The table lists 9 crystals that contain antimony with their Poisson's ratio and density. All values were calculated with PBEsol in CP2K 2026.2.

```
crystal               Poisson's ratio  density (g/cm³)
AlSb (zinc blende)               0.26             4.09
BaSr3Sb2O (I4mm)                 0.23             4.90
AlIn2SbAs2 (Imm2)                0.29             5.01
LiSbSe2 (I4_1/amd)               0.23             5.13
Li2InSbSe4 (I-4m2)               0.23             5.26
InSb (zinc blende)               0.29             5.51
AlIn2Sb3 (P-3m1)                 0.40             6.41
CaRu4Sb12 (Im-3)                 0.31             7.59
Rh2Sb (antifluorite)             0.37             9.91
```

In most cases, a crystal with a higher density also has a higher Poisson's ratio. This is a tendency, not a law. Compare LiSbSe2 and AlSb: density 5.13 g/cm³ and 4.09 g/cm³, Poisson's ratio 0.23 and 0.26. Here the crystal with the higher density has the lower Poisson's ratio, against the trend. Li2InSbSe4 and AlIn2SbAs2 also break the trend. The density of Li2InSbSe4 is higher, at 5.26 g/cm³ against 5.01 g/cm³. But the Poisson's ratio of Li2InSbSe4 is lower, at 0.23 against 0.29.